Here we look at 9 films that contain tin. For each one, the table gives the ionisation energy, surface energy and band gap, calculated with PBE using Quantum ESPRESSO.

| crystal | crystal structure | film | ionisation energy (eV) | surface energy (J/m²) | band gap (eV) |
|---|---|---|---|---|---|
| SnPbSeS(11-20) | R3m | 12.8 Å | 4.5 | 0.2 | 0.9 |
| Ge2SnTe2Se(010) | Cm | 6.3 Å | 4.8 | 0.3 | 0.8 |
| SnS2(110) | Fd-3m | 7.9 Å | 6.0 | 0.3 | 1.0 |
| Cd2SnF6(100) | I4/mmm | 5.9 Å | 5.8 | 0.4 | 1.7 |
| HgSnPN(11-20) | P3m1 | 7.9 Å | 5.2 | 0.4 | 0.6 |
| SnGeSiC(11-20) | R3m | 3.8 Å | 4.9 | 0.8 | 0.8 |
| HfSnO4(001) | P2_1/c | 8.1 Å | 6.5 | 1.3 | 2.2 |
| SnO2(100) | Pbcn | 4.8 Å | 7.9 | 1.4 | 1.4 |
| ZrHfNi2Sn2(11-20) | R3m | 4.3 Å | 4.1 | 1.7 | 0.3 |

The band gap spans a range from 0.3 eV for ZrHfNi2Sn2(11-20) up to 2.2 eV for HfSnO4(001). These are the smallest and largest values in the table. There is a tendency in the table: where the band gap is larger, the ionisation energy is usually higher as well. It is a tendency, not a strict law, so some crystals may not follow it. We can see an exception when we compare SnPbSeS(11-20) with HgSnPN(11-20). SnPbSeS(11-20) has the larger band gap (0.9 eV against 0.6 eV), and yet its ionisation energy of 4.5 eV is lower than the 5.2 eV of HgSnPN(11-20).